Calculated Fermi velocity and density of states near the Fermi level of crystals of space group Fm-3m

The table below lists Fermi velocity and density of states near the Fermi level for 9 crystals of space group Fm-3m, all calculated at the PBE level with Elk. Relaxation of the structures had been done with PBEsol before this step.

```
crystal  mean Fermi velocity (×10⁵ m/s)  DOS within 0.2 eV of the Fermi level (states/eV per atom)
Li3Pb                             8.451                                                        0.3
Li3Hg                             7.886                                                        0.4
TaW3                              7.767                                                        0.4
Li3Ag                             7.529                                                        0.4
Li3Zn                             7.465                                                        0.5
Li3Mg                             7.361                                                        0.5
Ta3Nb                             5.688                                                        1.4
W3Mo                              5.255                                                        0.5
AlW3                              4.706                                                        0.8
```

In general, the Fermi velocity is lower where the density of states near the Fermi level is higher, with some exceptions. For Ta3Nb and W3Mo, things go the other way: Ta3Nb leads in density of states near the Fermi level with 1.4 states/eV per atom against 0.5 states/eV per atom, but its Fermi velocity is higher, at 5.688 ×10⁵ m/s compared with 5.255 ×10⁵ m/s.